Results for density of states near the Fermi level and maximum atomic spin moment of films with (110) faces

The following table gives the calculated density of states near the Fermi level and maximum atomic spin moment of 6 films with (110) faces. The calculations were carried out with LDA in SIESTA 5.4.2. The crystal structures had been relaxed beforehand with PBEsol.

```
crystal        crystal structure    film  DOS within 0.2 eV of the Fermi level (states/eV per atom)  max. spin moment of an atom (μB)
Al2CoRu(110)              P4/mmm   4.1 Å                                                      1.416                             0.803
V2MnFe(110)               P4/mmm   6.0 Å                                                      1.107                             0.461
FeCoNi2(110)                Pmmm   4.0 Å                                                      1.072                             2.672
KMnFeAs2(110)               Cmme   7.3 Å                                                      0.759                             2.780
MnAlNi2(110)             Heusler   6.1 Å                                                      0.638                             3.649
MnNiSb(110)         half-Heusler  10.3 Å                                                      0.369                             3.967
```

At one end of the range lies MnNiSb(110), with a maximum atomic spin moment of 3.967 μB, and at the other end lies V2MnFe(110), with a maximum atomic spin moment of 0.461 μB. Crystals with a higher density of states near the Fermi level tend to have a smaller maximum atomic spin moment.

The tendency does not hold for Al2CoRu(110) and V2MnFe(110). Here Al2CoRu(110) has the higher density of states near the Fermi level (1.416 states/eV per atom, against 1.107 states/eV per atom for V2MnFe(110)), but its maximum atomic spin moment, 0.803 μB, is larger than the 0.461 μB found for V2MnFe(110). A mean maximum atomic spin moment of 3.429 μB is obtained for the 3 crystals that contain nickel, as compared with 1.348 μB for the others.